Here we look at 14 crystals that contain aluminium. Their Fermi velocity and density of states near the Fermi level were calculated in SIESTA with LDA, and the table below shows the results. The crystal structures used here had been relaxed beforehand with PBEsol.

```
crystal             mean Fermi velocity (×10⁵ m/s)  DOS within 0.2 eV of the Fermi level (states/eV per atom)
AlGaPN (R3m)                                   5.3                                                        0.2
TaAl2Cu (I4/mmm)                               2.7                                                        1.2
ZrAlCu2 (Heusler)                              7.2                                                        0.3
AlCo2Ir (P4/mmm)                               2.4                                                        1.3
Zr2AlN (R-3m)                                  4.5                                                        0.4
Zr3Al (Cu3Au type)                             3.4                                                        0.7
Ti2AlN (R-3m)                                  3.2                                                        0.5
SrAlGa (P-6m2)                                 4.7                                                        0.5
Al2CuRu (P4/mmm)                               6.7                                                        0.3
NbAlRu2 (P4/mmm)                               4.3                                                        0.3
TiAlCo2 (P4/mmm)                               2.8                                                        0.7
LiAl (Fd-3m)                                   5.6                                                        0.2
Hf2AlN (R-3m)                                  5.2                                                        0.3
AlCu (R-3m)                                    9.9                                                        0.3
```

The Fermi velocity ranges from 2.4 ×10⁵ m/s for AlCo2Ir up to 9.9 ×10⁵ m/s for AlCu. If you plot the density of states near the Fermi level against the Fermi velocity, most points follow a falling trend, so a higher Fermi velocity usually means a lower density of states near the Fermi level.

Not every pair follows the trend. Compare AlCu and AlGaPN: the Fermi velocity is 9.9 ×10⁵ m/s for AlCu and 5.3 ×10⁵ m/s for AlGaPN, while the density of states near the Fermi level is 0.3 states/eV per atom and 0.2 states/eV per atom, so here the density of states near the Fermi level is higher for the crystal whose Fermi velocity is higher. Going down the group in Ti2AlN 3.2 ×10⁵ m/s, Zr2AlN 4.5 ×10⁵ m/s, Hf2AlN 5.2 ×10⁵ m/s, the Fermi velocity increases from one member to the next. Averaged over the 4 crystals that contain copper, the Fermi velocity comes to 6.6 ×10⁵ m/s, compared with 4.1 ×10⁵ m/s for the rest of the table.